Computed volume per atom and lattice parameter b of crystals of space group P2_1/m that contain silicon

I calculated the volume per atom and lattice parameter b of 16 crystals of space group P2_1/m that contain silicon with PBEsol, using GPAW, and collected the results in the following table.

```
crystal     volume per atom (Å³)  b (Å)
NiPdSi2                   13.288   3.39
HfTiSi2                   15.742   3.69
HfTaSiGe                  16.470   3.75
Pd4Si3Ge                  14.904   3.46
VCo2PtSi2                 12.054   3.65
SiGe3                     22.142   3.96
Ti2CoPtSi2                13.622   3.72
CoNi2PtSi4                12.620   3.36
Pt4Si3Ge                  15.268   3.62
SiGe                      21.448   3.93
HfTiSiGe                  16.244   3.69
ZrHfSiGe                  17.506   3.77
HfNbSiGe                  16.512   3.73
VCo2NiSi2                 11.307   3.56
Ta2NiPtSi2                14.067   3.74
Si5Ge                     20.551   3.88
```

I found that a larger lattice parameter b usually went together with a larger volume per atom. This did not hold for Ta2NiPtSi2 and HfTiSiGe. The lattice parameter b of Ta2NiPtSi2 was larger, 3.74 Å against 3.69 Å, yet its volume per atom was smaller, 14.067 Å³ against 16.244 Å³. SiGe3 came out with the largest lattice parameter b, 3.96 Å, and CoNi2PtSi4 with the smallest lattice parameter b, 3.36 Å.